## Crystals of space group P3m1 that contain sulfur: lattice parameter a, formation energy and density

The lattice parameter a, formation energy and density given here for 6 crystals of space group P3m1 that contain sulfur are computed values. They come from LDA calculations carried out with GPAW. The column for mean atomic mass needs no calculation. The formula of each crystal determines it.

\begin{tabular}{lrrrr}
\hline
crystal & a (Å) & formation energy (eV/atom) & density (g/cm³) & mean atomic mass (u) \\
\hline
Hg3TeS2 & 4.2524 & -0.209 & 8.021 & 132 \\
Cd3TeS2 & 4.2066 & -0.538 & 5.531 & 88 \\
Zn3TeS2 & 3.9012 & -0.671 & 5.102 & 65 \\
Zn2Be2SeS3 & 3.6152 & -0.913 & 3.987 & 40 \\
TaMoSe2S2 & 3.2572 & -0.966 & 7.364 & 83 \\
Mg2SeS & 4.0609 & -1.373 & 2.820 & 40 \\
\hline
\end{tabular}

Crystals with a higher formation energy tend to have a larger lattice parameter a. The trend is not strict. Compare Zn2Be2SeS3 with Mg2SeS. The formation energy is -0.913 eV/atom for Zn2Be2SeS3 and -1.373 eV/atom for Mg2SeS. The lattice parameter a, however, is 3.6152 Å for Zn2Be2SeS3 and 4.0609 Å for Mg2SeS, so that of Zn2Be2SeS3 is smaller. Splitting the table helps here. The 3 crystals that contain selenium average 3.6444 Å in lattice parameter a, and the rest average 4.1201 Å. The lattice parameter a of Hg3TeS2 is the largest in this set, at 4.2524 Å. At the other end, TaMoSe2S2 has a lattice parameter a of 3.2572 Å. The lattice parameter a grows steadily along Zn3TeS2 3.9012 Å, Cd3TeS2 4.2066 Å, Hg3TeS2 4.2524 Å. Only one element changes, moving down a single group.